The table below lists the change in volume per atom, density of states near the Fermi level and distance to the site's neighbours of 18 point defects in crystals that contain nickel, all calculated with PBEsol in VASP 6.6.1.

```
crystal	crystal structure	defect	change in volume (%)	DOS within 0.4 eV of the Fermi level (states/eV per atom)	mean distance to neighbours (Å)
MnFeCo3Ni3	P-4m2	16.7% Cu	1.036	1.1	2.4661
Al2Ni	CdI2 type	Sn-doped, cell of 27 atoms	2.438	0.4	2.5707
LuNi2B2C	I4/mmm	10% Al	1.708	0.4	2.1912
FeCo4Ni3	P3m1	25% Ga	4.017	1.1	2.5122
NiSbS	P2_13	Se-doped, cell of 24 atoms	1.197	0.4	2.4667
Ni2Pd4Ge3	Amm2	12.5% Li	-1.468	0.2	2.5450
MnAl4Ni3	P4/mmm	12.5% Ge	0.308	0.5	2.4683
CaNiGeH	P4/nmm	12.5% Ga	0.095	0.4	2.3527
Al4NiPt2Ir	Pmm2	6.25% Cd	1.661	0.4	2.8794
Ni2RuSi6	P-3m1	12.5% Fe	-0.625	0.3	2.2930
NiCu	WC type	5.56% Co	-0.059	1.1	2.4684
Al5Ni	C2/m	3.33% Ge, +4.5% biaxial strain in the (001) plane	-0.248	0.4	2.8424
Fe3NiB4	Pm	25% C	-1.434	0.7	1.6940
Ni	hcp	2.78% Pt	1.577	1.6	2.5052
Al2NiCu	P4/mmm	25% Pt	2.888	0.3	2.5731
CoNi3B2	Fmm2	25% Fe	0.256	0.8	2.4419
NiPtSi	half-Heusler	Cu-doped, cell of 24 atoms	-0.685	0.5	2.3514
HfNi2Si2	I4/mmm	Nb-doped, cell of 25 atoms	-0.879	0.5	2.9369
```

Distance to the site's neighbours and change in volume per atom show no clear connection in this set of crystals. FeCo4Ni3 with 25% Ga has the largest change in volume per atom in the table at 4.017 %, and Ni2Pd4Ge3 with 12.5% Li the smallest at -1.468 %. Splitting the table: 3 crystals contain silicon, and their mean change in volume per atom is -0.730 %, against 0.931 % for the remaining ones.